This table holds calculated band gap on the k-point mesh and net spin moment per atom for 9 crystals of space group C2/m that contain fluorine. The method was r2SCAN, and the program was VASP. Relaxation of the structures preceded these runs and used PBE+U. A gap below 0.1 eV counts as zero. The column of mean atomic mass needs no calculation. The formula fixes it. These results say nothing about whether each crystal can be made. Some of the crystals are only known on paper.

| crystal | gap on the k-point mesh (eV) | mean atomic mass (u) | net moment per atom (μB) |
|---|---|---|---|
| Hf2MnTlF11 | 4.56 | 55.02 | 0.33 |
| Zr2FeAgF11 | 0.00 | 37.01 | 0.27 |
| Rb2LiCo3F12 | 1.24 | 32.37 | 0.22 |
| Cs2LiCo3F12 | 1.24 | 37.64 | 0.22 |
| Zr2CoCu2F14 | 0.00 | 33.39 | 0.16 |
| Li6V2CrF18 | 0.00 | 19.91 | 0.15 |
| Sr2Mg2MnF10 | 4.00 | 31.25 | 0.00 |
| KNaCoF5 | 1.17 | 27.00 | 0.00 |
| Na2Fe2O3F2 | 2.25 | 27.07 | 0.00 |

A larger net spin moment per atom usually goes with a higher mean atomic mass in this table. Compare Li6V2CrF18 and Sr2Mg2MnF10. Li6V2CrF18 has the larger net spin moment per atom, 0.15 μB against 0.00 μB. Its mean atomic mass, 19.91 u, is still lower than the 31.25 u of Sr2Mg2MnF10.